Exercise: band gap and mean nearest-neighbour distance for a set of films with (10-10) faces

Using GPAW with r2SCAN, the band gap and mean nearest-neighbour distance were calculated for each of 9 films with (10-10) faces, and the table records the results.

```
crystal         crystal structure    film  band gap (eV)  mean nearest-neighbour distance (Å)
AlInAs2(10-10)              P-3m1   6.7 Å          0.000                                2.657
HfReSi(10-10)               P-62m   6.0 Å          0.000                                2.548
ZnSe(10-10)              wurtzite  10.4 Å          2.255                                2.393
BeS(10-10)               wurtzite  17.7 Å          3.988                                2.077
MgS(10-10)               wurtzite   3.5 Å          4.233                                2.355
AlAs(10-10)              wurtzite  10.4 Å          1.920                                2.416
AlP(10-10)               wurtzite  16.7 Å          2.154                                2.340
CdS(10-10)              NiAs type  13.2 Å          0.996                                2.695
Al(10-10)                     hcp   4.9 Å          0.000                                2.717
```

When the crystals were compared by band gap and by mean nearest-neighbour distance, a larger band gap was mostly matched by a smaller mean nearest-neighbour distance. One exception was CdS(10-10). Its band gap of 0.996 eV was larger than the 0.000 eV of HfReSi(10-10), but its mean nearest-neighbour distance of 2.695 Å was larger than the 2.548 Å of HfReSi(10-10). Averaged over the 3 crystals that contain sulfur, the band gap was 3.072 eV. The remaining crystals averaged 1.055 eV.